**Films with (100) faces that contain oxygen with their calculated surface energy and mean nearest-neighbour distance**

This table gives calculated surface energy and mean nearest-neighbour distance for 15 films with (100) faces that contain oxygen. The method is PET-OMAD-S, and the calculations were done in UPET.

```
crystal,crystal structure,film,surface energy (J/m²),mean nearest-neighbour distance (Å)
CuBiTeO(100),P4/nmm,8.1 Å,0.398,2.33
Ga2O3(100),C2/m,18.2 Å,0.549,1.87
ZnO(100),P4_2/mnm,11.2 Å,0.660,1.90
HfNbO4(100),I-4m2,4.0 Å,0.844,1.94
Sr2ZrTiO6(100),I4/m,5.6 Å,0.985,2.01
SrCaTi2O6(100),I-42m,8.1 Å,1.052,1.98
VIrO4(100),Cmmm,9.4 Å,1.216,1.89
MgZn2O3(100),C2,14.5 Å,1.220,1.94
MgZnO2(100),Pmn2_1,5.0 Å,1.280,1.90
MoSiO4(100),Cmmm,6.3 Å,1.309,1.80
CoPdO2(100),R-3m,9.6 Å,1.334,1.89
NbWO4(100),I-4m2,8.0 Å,1.404,1.92
ZrTi2O(100),Cmmm,7.0 Å,1.692,2.11
SiGeO4(100),Pmn2_1,8.3 Å,2.218,1.75
ScTaO4(100),Cmmm,10.0 Å,2.241,1.94
```

The mean nearest-neighbour distance ranges from 1.75 Å for SiGeO4(100) to 2.33 Å for CuBiTeO(100). Sorted by mean nearest-neighbour distance, the crystals show no orderly pattern in their surface energies.